# Computed maximum gap near the Fermi level, distance to the site's neighbours and change in volume per atom of point defects in crystals that contain gallium

For 9 point defects in crystals that contain gallium, the maximum gap near the Fermi level, distance to the site's neighbours and change in volume per atom were calculated with PBE, using VASP 6.6.1, and are given in the following table.

| crystal | crystal structure | defect | max. gap near the Fermi level (eV) | mean distance to neighbours (Å) | change in volume (%) |
|---|---|---|---|---|---|
| GaInAsP | R3m | C-doped, cell of 28 atoms | 0.2 | 2.17 | -3.2 |
| Ga3In3As2P4 | P3m1 | Se-doped, cell of 36 atoms | 0.2 | 2.72 | 0.7 |
| GaP | zinc blende | 6.25% Mg | 1.5 | 2.49 | 1.0 |
| Ga3InN4 | Pc | 12.5% C | 0.9 | 2.04 | 1.3 |
| Ga2AsP | P3m1 | Sn-doped, cell of 36 atoms | 0.5 | 2.58 | 2.1 |
| Al2GaN3 | Cm | P-doped, cell of 36 atoms | 2.3 | 2.22 | 4.1 |
| Al2Ga2GeO8 | C2/m | Cl-doped, cell of 26 atoms | 2.1 | 2.20 | 10.7 |
| ScAlGaN3 | P3m1 | 16.7% S | 1.5 | 2.38 | 11.1 |
| LaGaO3 | R-3c | 16.7% F | 2.0 | 2.38 | 11.4 |

The largest change in volume per atom in the table belongs to LaGaO3 with 16.7% F, with 11.4 %, and the smallest to C-doped GaInAsP, with -3.2 %. The change in volume per atom and the maximum gap near the Fermi level tend to rise together across the table.

A counterexample is provided by Sn-doped Ga2AsP and GaP with 6.25% Mg. The change in volume per atom is 2.1 % for Sn-doped Ga2AsP and 1.0 % for GaP with 6.25% Mg, so that of Sn-doped Ga2AsP is larger. The maximum gap near the Fermi level is 0.5 eV for Sn-doped Ga2AsP and 1.5 eV for GaP with 6.25% Mg, so that of Sn-doped Ga2AsP is smaller. Another case of this kind concerns ScAlGaN3 with 16.7% S and P-doped Al2GaN3. Although the change in volume per atom of ScAlGaN3 with 16.7% S (11.1 %) is larger than that of P-doped Al2GaN3 (4.1 %), the maximum gap near the Fermi level of ScAlGaN3 with 16.7% S, 1.5 eV, is smaller than the 2.3 eV found for P-doped Al2GaN3. Averaged over the 4 crystals that contain phosphorus, the change in volume per atom is 0.1 %, compared with 7.7 % for the others.